# Computed density and volume per atom of elemental crystals

Below you will find density and volume per atom of 9 elemental crystals. The numbers come from PET-OMat-S calculations run in UPET.

\begin{tabular}{lrrr}
\hline
crystal & structure & density (g/cm³) & volume per atom (Å³) \\
\hline
Li & bcc & 0.572 & 20.15 \\
Ca & hcp & 1.571 & 42.36 \\
La & bcc & 5.987 & 38.53 \\
Er & fcc & 9.132 & 30.41 \\
Tm & hcp & 9.216 & 30.44 \\
Pb & I4\_1/amd & 10.357 & 33.22 \\
Pd & P6\_3/mmc & 11.508 & 15.36 \\
W & Pm-3n & 18.590 & 16.42 \\
Ir & P6\_3/mmc & 21.939 & 14.55 \\
\hline
\end{tabular}

Ir comes out on top for density with 21.939 g/cm³, while Li sits at the bottom with 0.572 g/cm³. In most cases a larger volume per atom goes along with a lower density. Compare Pb with Li: Pb has the larger volume per atom, 33.22 Å³ against 20.15 Å³, and still its density is higher, 10.357 g/cm³ against 0.572 g/cm³. The higher density of Pb comes entirely from heavier atoms. Its mean atomic mass is 207 u, against 7 u for Li, which more than makes up for its larger volume per atom.